Point defects in crystals that contain oxygen: maximum atomic spin moment and maximum gap near the Fermi level

Below you will find 10 point defects in crystals that contain oxygen, each with its maximum atomic spin moment and maximum gap near the Fermi level as calculated in SIESTA 5.4.2 with optB88-vdW. The crystal structures themselves had been relaxed beforehand with a different method, r2SCAN.

\begin{tabular}{lrrrr}
\hline
crystal & crystal structure & defect & max. spin moment of an atom (μB) & max. gap near the Fermi level (eV) \\
\hline
Si3GeO8 & C2 & Ga-doped, cell of 24 atoms & 0.18 & 4.5 \\
K3TaO8 & I-42m & Ti-doped, cell of 48 atoms & 0.14 & 2.8 \\
BaTiB2O6 & R-3 & Sb-doped, cell of 40 atoms & 0.25 & 1.9 \\
MgO & rock salt & Au-doped, cell of 32 atoms & 0.47 & 1.8 \\
AlIn3O6 & R3 & Cd-doped, cell of 40 atoms & 0.11 & 1.7 \\
Sr2NiWO6 & I4/m & Zn-doped, cell of 40 atoms & 1.59 & 0.9 \\
Ca2VO3 & C2/m & O vacancy (next to 3 Ca and 3 V), cell of 47 atoms & 2.43 & 0.8 \\
ZnO & wurtzite & Ag-doped, cell of 36 atoms & 0.27 & 0.7 \\
TiNiO3 & R-3 & V-doped, cell of 40 atoms & 1.51 & 0.5 \\
Ba6Ni5O15 & R32 & Co-doped, cell of 26 atoms & 1.62 & 0.4 \\
\hline
\end{tabular}

- On the whole, the maximum gap near the Fermi level goes down as the maximum atomic spin moment goes up: where the maximum atomic spin moment is larger, the maximum gap near the Fermi level is mostly smaller.
- Compare Ga-doped Si3GeO8 with Cd-doped AlIn3O6: the maximum atomic spin moment is 0.18 μB for Ga-doped Si3GeO8 and 0.11 μB for Cd-doped AlIn3O6, so Ga-doped Si3GeO8 has the larger maximum atomic spin moment. Even so, its maximum gap near the Fermi level of 4.5 eV is larger than the 1.7 eV of Cd-doped AlIn3O6.
- Among the 3 crystals that contain nickel, the maximum atomic spin moment averages 1.57 μB, while the other crystals average 0.55 μB.
- The maximum atomic spin moment ranges from 0.11 μB for Cd-doped AlIn3O6 up to 2.43 μB for the O vacancy in Ca2VO3.